**Calculated elastic constant C33 and Poisson's ratio for crystals of three elements**

The table lists elastic constant C33 and Poisson's ratio for 13 crystals of three elements. All values were calculated with PBEsol in VASP 6.6.1.

```
crystal   structure  C33 (GPa)  Poisson's ratio
LiGaS2        P-3m1       99.0            0.274
KScTe2         R-3m       55.5            0.249
TiTa2Mo3     P4/mmm      322.2            0.384
BaLiSb        P-6m2       64.2            0.222
ScHfAl       P4/nmm      163.7            0.367
BaRu2As2     I4/mmm       89.4            0.277
Al2CuAg         R3m      210.8            0.329
LaRu2As2     I4/mmm      102.9            0.272
NaTaO3       P4/mbm      492.9            0.185
AlIn2Sb3      P-3m1       67.0            0.403
CaAl2C2       P-3m1      244.6            0.165
AlGa2As3      I-4m2      108.5            0.252
B2PN          I-42d      462.4            0.146
```

In this table, elastic constant C33 and Poisson's ratio show no clear relation. Of all the crystals here, NaTaO3 has the highest elastic constant C33. Its value is 492.9 GPa. The lowest elastic constant C33 is that of KScTe2, 55.5 GPa.